Young's modulus, Poisson's ratio, volume per atom and elastic constant C12 of crystals of space group R3m that contain selenium

Here we have 12 crystals of space group R3m that contain selenium. For each one, the Young's modulus, Poisson's ratio, volume per atom and elastic constant C12 were calculated with PET-OMat-S in UPET.

```
crystal,Young's modulus (GPa),Poisson's ratio,volume per atom (Å³),C12 (GPa)
Ni2SeS,128.0,0.3061,14.91,63
CaMnSeS,74.6,0.2963,21.69,46
KVSe2,39.5,0.3442,24.08,39
MgCd4Se5,41.5,0.3452,29.29,35
MgZnTeSe,48.2,0.3115,28.43,33
Zn2TeSe,59.6,0.2912,26.59,31
AlCdSbSe,54.0,0.3012,29.92,31
Cd4Te2SeS,38.7,0.3390,32.01,30
Mg7Te5Se2,33.1,0.3479,32.27,28
ZnCd3Te3Se,39.8,0.3263,32.99,28
Lu3AsSe3,68.0,0.2747,24.07,26
CdHg6Te4Se3,36.8,0.3278,34.21,25
```

Mg7Te5Se2 has the highest Poisson's ratio here, 0.3479. Lu3AsSe3 has the lowest, 0.2747. Now compare the Young's modulus with the Poisson's ratio. Crystals whose Young's modulus is higher mostly have a lower Poisson's ratio. This is a tendency, not a strict rule. Ni2SeS and Zn2TeSe break the pattern. The Young's modulus of Ni2SeS is higher: 128.0 GPa against 59.6 GPa. But its Poisson's ratio is higher: 0.3061 against 0.2912. MgCd4Se5 and CdHg6Te4Se3 are another case. Compare the Young's modulus first: 41.5 GPa for MgCd4Se5 and 36.8 GPa for CdHg6Te4Se3. So MgCd4Se5 has the higher Young's modulus. Now the Poisson's ratio: 0.3452 for MgCd4Se5 and 0.3278 for CdHg6Te4Se3. So the Poisson's ratio of MgCd4Se5 is higher, which goes against the tendency. Group the crystals. The 3 that contain magnesium have a mean Poisson's ratio of 0.3349. The remaining ones have a mean of 0.3119.

These numbers do not show which crystals can actually be made. A few of them exist only on paper.